Computed maximum atomic spin moment and density of states near the Fermi level across point defects in crystals that contain indium

This table collects 8 point defects in crystals that contain indium. Their maximum atomic spin moment and density of states near the Fermi level were calculated with the unnamed plane-wave code at the r2SCAN level. The structures used here were relaxed beforehand with PBEsol.

```
crystal     crystal structure                        defect  max. spin moment of an atom (μB)  DOS within 0.4 eV of the Fermi level (states/eV per atom)
MnInO3               P6_3/mmc                      12.5% Sn                              3.44                                                       0.11
In5As3N2                  R3m    Fe-doped, cell of 30 atoms                              3.48                                                       0.18
In2FeS4                spinel     O-doped, cell of 28 atoms                              3.22                                                       0.24
In2CuO4                spinel    Ge-doped, cell of 28 atoms                              0.55                                                       0.31
MnInNi2               Heusler  In vacancy, cell of 31 atoms                              3.93                                                       0.55
In2Ni6BiSb               Pmm2                      16.7% Mn                              3.12                                                       0.57
Ti5In2CoN2             I4/mmm                        20% Zr                              1.39                                                       0.69
MnInPd2Rh2                 Pm                        25% Au                              3.98                                                       0.71
```

At the upper end of the density of states near the Fermi level range is MnInPd2Rh2 with 25% Au, with 0.71 states/eV per atom. At the lower end is MnInO3 with 12.5% Sn, with 0.11 states/eV per atom. In this table, density of states near the Fermi level and maximum atomic spin moment do not appear to be related in any clear way.